The table holds calculated minimum direct gap, ionisation energy and electron affinity for 7 films with (100) faces. All runs used PBE0@PBE in GPAW. The geometries come from an earlier relaxation with PBE.

| crystal | crystal structure | film | minimum direct gap (eV) | ionisation energy (eV) | electron affinity (eV) |
|---|---|---|---|---|---|
| MgZnF4(100) | Cmmm | 10.1 Å | 7.4 | 11.08 | 3.8 |
| BaBrCl(100) | P4/nmm | 12.3 Å | 6.7 | 8.56 | 1.8 |
| MgZnO2(100) | Pmn2_1 | 9.9 Å | 4.6 | 7.64 | 3.1 |
| NaAuO2(100) | C2/m | 6.0 Å | 4.0 | 7.37 | 3.8 |
| AlGa2P3(100) | Cmc2_1 | 5.8 Å | 2.9 | 6.50 | 3.9 |
| YTeF(100) | P4/nmm | 12.2 Å | 2.4 | 5.30 | 2.9 |
| SiGe5(100) | Imm2 | 8.1 Å, H-capped | 2.5 | 5.24 | 2.9 |

- The ionisation energy and the minimum direct gap tend to rise together in this table.
- YTeF(100) and SiGe5(100) do not fit the tendency. With 5.30 eV against 5.24 eV, YTeF(100) has the higher ionisation energy, while its minimum direct gap of 2.4 eV is smaller than the 2.5 eV of SiGe5(100).
- MgZnF4(100) has the largest minimum direct gap here (7.4 eV), while YTeF(100) has the smallest (2.4 eV).